The table lists the band gap and ionisation energy of 7 films that contain aluminium, as calculated with LDA in CP2K. Before these calculations, the structures were relaxed with PBE.

| crystal | crystal structure | film | band gap (eV) | ionisation energy (eV) |
|---|---|---|---|---|
| GaAlN2(100) | Pmn2_1 | 6.3 Å | 2.19 | 6.149 |
| Al2O3(0001) | R-3c | 4.4 Å | 3.44 | 5.843 |
| AlGa2P3(010) | Imm2 | 17.5 Å | 1.02 | 5.607 |
| Al2GaAs2N(100) | Imm2 | 7.6 Å | 1.29 | 5.290 |
| Al2Ga2SbAs3(11-20) | R3m | 8.3 Å | 0.97 | 5.097 |
| Al2Ga2PN3(11-20) | P3m1 | 8.3 Å | 0.74 | 4.882 |
| Sc2AlN3(10-10) | P-3m1 | 10.8 Å | 0.89 | 4.286 |

Where the ionisation energy is higher, the band gap is usually larger too. An exception is seen for GaAlN2(100) and Al2O3(0001): GaAlN2(100) has the higher ionisation energy of the two (6.149 eV against 5.843 eV), yet its band gap is smaller (2.19 eV against 3.44 eV).